Computed transverse speed of sound, mean nearest-neighbour distance, formation energy and elastic constant C12 for a set of crystals of three elements

Listed here are 16 crystals of three elements together with their transverse speed of sound, mean nearest-neighbour distance, formation energy and elastic constant C12, as calculated in UPET at the PET-OMAD-S+D3(BJ) level.

| crystal | transverse speed of sound (km/s) | mean nearest-neighbour distance (Å) | formation energy (eV/atom) | C12 (GPa) |
|---|---|---|---|---|
| Si5PbC6 (P31m) | 5.391 | 1.9011 | 0.0454 | 116 |
| HfSiC2 (P6_3mc) | 2.812 | 1.9394 | -0.0322 | 109 |
| InCuTe2 (I-42d) | 1.681 | 2.5913 | -0.1158 | 48 |
| ZrSi5C6 (P31m) | 5.624 | 1.8865 | -0.1950 | 152 |
| Ga4InP5 (I-4m2) | 3.032 | 2.3560 | -0.3191 | 35 |
| Ga5In3N8 (P3m1) | 3.302 | 1.9767 | -0.3843 | 114 |
| Zn5Te3Se2 (I-4m2) | 2.062 | 2.5013 | -0.4103 | 28 |
| Al5InP6 (P3m1) | 3.686 | 2.3583 | -0.4386 | 58 |
| SiGe5N8 (R-3m) | 5.531 | 1.8936 | -0.4423 | 152 |
| NaLi2As (Heusler) | 3.227 | 2.6883 | -0.6776 | 25 |
| GaAlN2 (R-3m) | 5.337 | 2.0415 | -0.8870 | 151 |
| Mg5Te3Se2 (I-4m2) | 1.687 | 2.6365 | -0.9103 | 29 |
| HfRhAs (half-Heusler) | 2.305 | 2.5806 | -0.9621 | 146 |
| Mg3TeSe2 (P6_3mc) | 1.780 | 2.5739 | -1.0209 | 41 |
| Mg5TeSe4 (I4/m) | 3.076 | 2.6503 | -1.1897 | 36 |
| Mg4CdS5 (I-4m2) | 2.414 | 2.4288 | -1.3305 | 40 |

There is a broad tendency for the elastic constant C12 to fall as the mean nearest-neighbour distance rises, with some exceptions. HfRhAs does not follow this pattern: its mean nearest-neighbour distance is larger than that of Ga4InP5 (2.5806 Å against 2.3560 Å), yet its elastic constant C12 is higher (146 GPa against 35 GPa). Among the 3 crystals that contain nitrogen, the elastic constant C12 averages 139 GPa. Among the remaining crystals it averages 66 GPa.